## Table of lattice parameters a: crystals of space group Fd-3m that contain oxygen

For this table we calculated the lattice parameters a of 8 crystals of space group Fd-3m that contain oxygen, using LAK as implemented in VASP. Keep in mind that the mean atomic mass comes from the chemical formula, not from the calculations.

```
crystal,mean atomic mass (u),a (Å)
SiO2,20.0,7.39
Rh2Bi2O7,66.9,10.40
SnO2,50.2,8.88
KTaO3,53.6,10.64
Ru2Bi2O7,66.6,10.41
GeO2,34.9,7.94
Ti2Bi2O7,56.9,10.42
RbAlO2,36.1,8.04
```

As a rule of thumb for this set, the larger the lattice parameter a, the higher the mean atomic mass, with some exceptions. An example that goes the other way: the lattice parameter a of KTaO3 (10.64 Å) is larger than that of Rh2Bi2O7 (10.40 Å), and still KTaO3 has a lower mean atomic mass, 53.6 u compared with 66.9 u. The largest lattice parameter a in this set belongs to KTaO3 (10.64 Å). The smallest belongs to SiO2 (7.39 Å). The lattice parameter a increases step by step through SiO2 7.39 Å, GeO2 7.94 Å, SnO2 8.88 Å, a series in which only one element changes, down a single group. The 3 crystals that contain bismuth have a mean lattice parameter a of 10.41 Å. The others average 8.58 Å.